The table lists the elastic constant C33 and transverse speed of sound of 11 crystals of space group P6/mmm, calculated with LDA in GPAW.

| crystal | C33 (GPa) | transverse speed of sound (km/s) |
|---|---|---|
| Hf | 263.8 | 2.11 |
| TaB2 | 510.1 | 4.23 |
| YB2 | 368.8 | 5.62 |
| Li2Pt | 276.5 | 1.95 |
| Li2Zn | 114.8 | 2.63 |
| LaGa2 | 107.0 | 2.90 |
| LuB2 | 383.7 | 4.34 |
| Ti | 267.7 | 3.51 |
| ScB2 | 401.3 | 7.43 |
| LaCu2 | 85.1 | 1.63 |
| Zr | 211.4 | 2.48 |

As a tendency, the transverse speed of sound was higher for crystals with a higher elastic constant C33. Against this tendency, the transverse speed of sound of Li2Pt (1.95 km/s) was lower than that of LaGa2 (2.90 km/s), even though its elastic constant C33 was higher (276.5 GPa against 107.0 GPa). ScB2 had the highest transverse speed of sound in the table (7.43 km/s), and LaCu2 had the lowest transverse speed of sound (1.63 km/s). Averaged over the 4 crystals that contain boron, the transverse speed of sound was 5.41 km/s. For the remaining crystals the mean was 2.46 km/s.